# Crystals of space group Cmmm that contain oxygen: minimum optical phonon frequency, lattice parameter b, density and formation energy

This table lists 9 crystals of space group Cmmm that contain oxygen. For each one it gives the minimum optical phonon frequency, lattice parameter b, density and formation energy. All values were calculated with PBEsol in SIESTA 5.4.2.

| crystal | min. optical phonon at Γ (cm⁻¹) | b (Å) | density (g/cm³) | formation energy (eV/atom) |
|---|---|---|---|---|
| Cr2S3O3 | −156.2 | 8.81 | 3.2 | −0.909 |
| LiInO2 | 54.8 | 8.22 | 4.7 | −1.719 |
| LuWO4 | 56.3 | 6.84 | 9.4 | −2.724 |
| LiGaO2 | 66.8 | 7.72 | 4.0 | −2.041 |
| ScWO4 | 105.3 | 6.93 | 7.0 | −2.788 |
| ZrGeO4 | 106.0 | 6.70 | 5.6 | −2.498 |
| WSiO4 | 111.7 | 6.59 | 8.1 | −2.347 |
| ZrSiO4 | 118.0 | 6.55 | 4.9 | −2.985 |
| SiGeO4 | 140.1 | 6.14 | 5.2 | −2.192 |

For the minimum optical phonon frequency, the two ends are SiGeO4 at 140.1 cm⁻¹ and Cr2S3O3 at −156.2 cm⁻¹. The lattice parameter b and the minimum optical phonon frequency mostly pull in opposite directions. The crystals with the larger lattice parameter b tend to have the lower minimum optical phonon frequency. The trend isn't perfect. Compare LiGaO2 with LuWO4. Lattice parameter b: 7.72 Å and 6.84 Å. Minimum optical phonon frequency: 66.8 cm⁻¹ and 56.3 cm⁻¹. So LiGaO2 has the larger lattice parameter b, but its minimum optical phonon frequency is higher. Mean minimum optical phonon frequency: 123.3 cm⁻¹ for the 3 crystals that contain silicon, 38.8 cm⁻¹ for the others. Here are the phonon frequencies. Watch for negative values. Each one marks an imaginary frequency. That tells us this form of the structure is not stable.